**Films with (100) faces that contain nitrogen: surface energy, mean nearest-neighbour distance and work function**

This table covers 9 films with (100) faces that contain nitrogen. Listed are surface energy, mean nearest-neighbour distance and work function, calculated at the PBEsol level with VASP 6.6.1.

```
crystal       crystal structure    film  surface energy (J/m²)  mean nearest-neighbour distance (Å)  work function (eV)
Hf4N3(100)               I4/mmm   6.7 Å                    1.8                                2.184               2.818
HfMoN2(100)                Pnnm   7.5 Å                    2.4                                2.147               4.186
Hf2TiN3(100)               C2/m  13.2 Å                    1.8                                2.142               2.569
Sc4InN5(100)               C2/m  13.8 Å                    3.3                                2.123               3.453
TaWN2(100)                 Imm2   7.2 Å                    2.7                                2.117               4.578
HfTiN(100)                 Cmmm   3.5 Å                    2.3                                2.091               3.830
TaVN2(100)                 Imm2   7.1 Å                    3.4                                2.041               4.324
YSc4N5(100)                C2/m   4.6 Å                    3.4                                2.021               3.807
TaVN(100)                P4/nmm   4.6 Å                    3.2                                2.003               3.981
```

Mean nearest-neighbour distance and surface energy tend to move in opposite directions: where mean nearest-neighbour distance is larger, surface energy is usually lower. The tendency does not hold for Sc4InN5(100) and HfTiN(100). With mean nearest-neighbour distance values of 2.123 Å and 2.091 Å, the surface energy of Sc4InN5(100) is higher: 3.3 J/m² against 2.3 J/m². The same deviation appears for TaVN2(100) and TaVN(100). With 2.041 Å against 2.003 Å, the mean nearest-neighbour distance of TaVN2(100) is larger. Its surface energy, 3.4 J/m², is nevertheless higher than that of TaVN(100), 3.2 J/m².